Volume per atom, transverse speed of sound and elastic constant C12 of crystals of space group P3m1, computed values

Listed here are 12 crystals of space group P3m1 together with their volume per atom, transverse speed of sound and elastic constant C12, which were computed with PBEsol using VASP.

\begin{tabular}{lrrr}
\hline
crystal & volume per atom (Å³) & transverse speed of sound (km/s) & C12 (GPa) \\
\hline
SrAlSnH & 21.522 & 2.730 & 32.9 \\
AlIn2SbAs2 & 28.387 & 2.215 & 38.0 \\
Mg4Se3S & 25.195 & 2.245 & 42.9 \\
Cd4Se3S & 27.360 & 1.671 & 46.2 \\
MgZnCd2S4 & 22.794 & 2.199 & 51.5 \\
AlGa2P3 & 20.230 & 3.768 & 52.1 \\
MgSiAs2 & 23.917 & 1.764 & 54.0 \\
Zn3BeSeS3 & 18.742 & 2.958 & 55.8 \\
GaB5As3P3 & 13.754 & 4.508 & 70.4 \\
ZnCdNF & 14.695 & 1.782 & 92.4 \\
TaNbSi & 17.193 & 2.006 & 124.0 \\
YAlInN3 & 11.737 & 3.834 & 141.5 \\
\hline
\end{tabular}

Of all the crystals in the table, YAlInN3 shows the highest elastic constant C12 (141.5 GPa) and SrAlSnH the lowest (32.9 GPa). In general, a larger volume per atom goes along with a lower elastic constant C12 in this set. Cd4Se3S and SrAlSnH go against this: Cd4Se3S has the larger volume per atom of the two (27.360 Å³ against 21.522 Å³), yet its elastic constant C12 is higher (46.2 GPa against 32.9 GPa).